Density, volume per atom and lattice parameter b of crystals of space group Cmcm that contain tin

Calculations with PBEsol in Quantum ESPRESSO 7.5 give the density, volume per atom and lattice parameter b of 6 crystals of space group Cmcm that contain tin, collected in the table below.

| crystal | density (g/cm³) | volume per atom (Å³) | b (Å) |
|---|---|---|---|
| CaSn | 4.5 | 29.4 | 11.454 |
| SnS | 5.4 | 23.0 | 11.303 |
| Sc2SnO5 | 4.5 | 13.3 | 10.407 |
| Ti3Sn | 6.3 | 17.4 | 10.393 |
| Al2SnO5 | 4.7 | 11.1 | 9.623 |
| Cu2AuSn | 11.9 | 15.4 | 9.571 |

Take Al2SnO5 and Cu2AuSn. Their lattice parameters b almost coincide at 9.623 Å and 9.571 Å, but their densities, 4.7 g/cm³ and 11.9 g/cm³, are clearly apart. As a rule, the density falls as the lattice parameter b rises in this table. Not every pair fits. With a lattice parameter b of 11.303 Å, SnS is ahead of Sc2SnO5 at 10.407 Å, but its density of 5.4 g/cm³ is higher than the 4.5 g/cm³ of Sc2SnO5.